This page collects calculated formation energy, mean nearest-neighbour distance and density for 7 crystals of space group Pmmn that contain silicon. The calculations used PET-MAD-S 1.6 in UPET 0.3.1. The column for mean atomic mass comes from the formula alone.

| crystal | mean atomic mass (u) | formation energy (eV/atom) | mean nearest-neighbour distance (Å) | density (g/cm³) |
|---|---|---|---|---|
| Ta2SiC | 100 | -0.441 | 2.2448 | 12.09 |
| Hf2SiC | 99 | -0.754 | 2.3435 | 10.58 |
| Zr2SiC | 56 | -0.785 | 2.3842 | 5.72 |
| ZrTiNb2Si4 | 55 | -0.415 | 2.6009 | 5.66 |
| ZrTiSi4 | 42 | -0.594 | 2.5266 | 4.51 |
| K3AuSi4 | 53 | -0.187 | 2.7567 | 3.04 |
| BaLi2Si | 45 | -0.346 | 2.8583 | 3.04 |

Crystals with a higher formation energy mostly have a larger mean nearest-neighbour distance as well. The tendency does not hold for Ta2SiC compared with Zr2SiC. Ta2SiC has the higher formation energy, -0.441 eV/atom against -0.785 eV/atom. Its mean nearest-neighbour distance of 2.2448 Å is still smaller than the 2.3842 Å of Zr2SiC. The highest formation energy in the table belongs to K3AuSi4, at -0.187 eV/atom. The lowest belongs to Zr2SiC, at -0.785 eV/atom.